Calculated values of work function and maximum atomic spin moment follow for 7 films that contain iridium. Method: PBE. Program: VASP.

| crystal | crystal structure | film | work function (eV) | max. spin moment of an atom (μB) |
|---|---|---|---|---|
| MgMn2Ir(100) | Ama2 | 9.0 Å | 4.162 | 3.783 |
| Co4Ir(100) | C2/m | 10.9 Å | 4.576 | 1.866 |
| Co2Ir(001) | C2/c | 4.2 Å | 5.116 | 1.848 |
| Co2NiIr(110) | Pmmm | 4.2 Å | 5.083 | 1.811 |
| CoIr(11-20) | R-3m | 6.7 Å | 4.631 | 1.808 |
| CoNiCuIr(110) | Pmm2 | 8.5 Å | 5.128 | 1.720 |
| NiIr2(0001) | CdI2 type | 12.8 Å | 5.535 | 0.469 |

Broadly, as the maximum atomic spin moment rises here, the work function falls. Not every pair follows the tendency. Co2Ir(001) has a larger maximum atomic spin moment than CoIr(11-20) (1.848 μB and 1.808 μB), but its work function is larger (5.116 eV and 4.631 eV). Taking the 3 crystals that contain nickel, the work function averages 5.249 eV, against 4.621 eV for the remainder.